Calculated mean nearest-neighbour distance and band gap for a set of crystals of space group I4/mcm that contain oxygen

For 9 crystals of space group I4/mcm that contain oxygen, the mean nearest-neighbour distance and band gap listed in the table are results of calculations carried out with the unnamed code at the r2SCAN level.

```
crystal   mean nearest-neighbour distance (Å)  band gap (eV)
ScGaO3                                   2.04          0.000
YAlO3                                    1.96          4.213
Ba3GaO5                                  2.23          0.000
AlGaO3                                   1.88          1.135
KBa4Sb3O                                 2.87          1.310
SrZrO3                                   2.20          4.232
SrSnO3                                   2.16          2.553
SrHfO3                                   2.18          4.701
SrTiO3                                   2.10          2.311
```

Along the series SrTiO3 2.311 eV, SrZrO3 4.232 eV, SrHfO3 4.701 eV, where only one element changes down a group of the periodic table, the band gap rises at every step. Knowing the mean nearest-neighbour distance of a crystal in this set says little about its band gap, since the two vary without any evident pattern. Averaged over the 3 crystals that contain gallium, the band gap is 0.378 eV, while the other crystals average 3.220 eV.